# Numerical results for point defects in crystals that contain bismuth: defect formation energy and outward shift of the neighbours

This table contains 10 point defects in crystals that contain bismuth. For each, the defect formation energy and outward shift of the neighbours were calculated with PBE+D3(BJ) in VASP.

```
crystal,crystal structure,defect,defect formation energy (eV),mean outward shift of neighbours (Å)
Bi6TeSe5,P3m1,"Se-on-Bi antisite (site 1 of 6), cell of 36 atoms",-0.39,-0.026
BiSb3Te5S,Cm,"Te vacancy (site 2 of 5), cell of 29 atoms",1.59,-0.157
Bi6Te5Se,P3m1,"Bi vacancy (site 6 of 6), cell of 35 atoms",1.59,-0.419
BiSbTe3,R3m,"Sb-on-Bi antisite, cell of 35 atoms",0.26,-0.055
BiSe,P-3m1,"Bi vacancy (site 2 of 3), cell of 35 atoms",1.76,0.072
BiSbTe2Se,R3m,"Sb vacancy (next to 3 Se and 3 Te), cell of 29 atoms",1.91,0.049
Bi2Sb2Te3Se3,C2/m,"Te-on-Bi antisite, cell of 30 atoms",1.31,-0.022
InBi2SbTe6,R3m,"Te vacancy (site 1 of 6), cell of 29 atoms",1.53,0.292
BiSBr,Pnma,"Br-on-S antisite, cell of 24 atoms",0.57,0.205
BiSbSe2,P3m1,"Se vacancy (site 4 of 6), cell of 35 atoms",1.86,-0.222
```

No consistent trend connects the defect formation energy with the outward shift of the neighbours here. All defects carry no charge. Their energies refer to exchange of atoms with the pure elements.